The lattice parameter b, volume per atom, shear modulus and lattice parameter c of crystals of space group P-1 that contain selenium

This table holds calculated values, not measured ones: the lattice parameter b, volume per atom, shear modulus and lattice parameter c of 6 crystals of space group P-1 that contain selenium, obtained with PET-OMAD-S in UPET 0.3.1.

\begin{tabular}{lrrrr}
\hline
crystal & b (Å) & volume per atom (Å³) & shear modulus (GPa) & c (Å) \\
\hline
TaVSe5 & 7.11 & 20.8 & 37 & 7.90 \\
Rh2SbSe8 & 6.11 & 21.0 & 31 & 6.25 \\
RhSb2Se8 & 6.25 & 23.1 & 20 & 6.56 \\
Sb4Te3Se3 & 7.18 & 28.9 & 16 & 9.97 \\
WSnTe2Se2 & 7.69 & 28.2 & 15 & 7.93 \\
Tl2SnSe3 & 7.22 & 29.3 & 5 & 7.96 \\
\hline
\end{tabular}

Crystals with a larger volume per atom mostly have a larger lattice parameter c as well. The tendency does not hold for Rh2SbSe8 and TaVSe5. The volume per atom of Rh2SbSe8 is 21.0 Å³ and that of TaVSe5 is 20.8 Å³, but the lattice parameter c of Rh2SbSe8, 6.25 Å, is smaller than the 7.90 Å of TaVSe5. TaVSe5 and Rh2SbSe8 have nearly the same volume per atom, 20.8 Å³ and 21.0 Å³, but clearly different lattice parameters c: 7.90 Å and 6.25 Å. Of all the crystals here, Sb4Te3Se3 has the largest lattice parameter c (9.97 Å), while Rh2SbSe8 has the smallest (6.25 Å).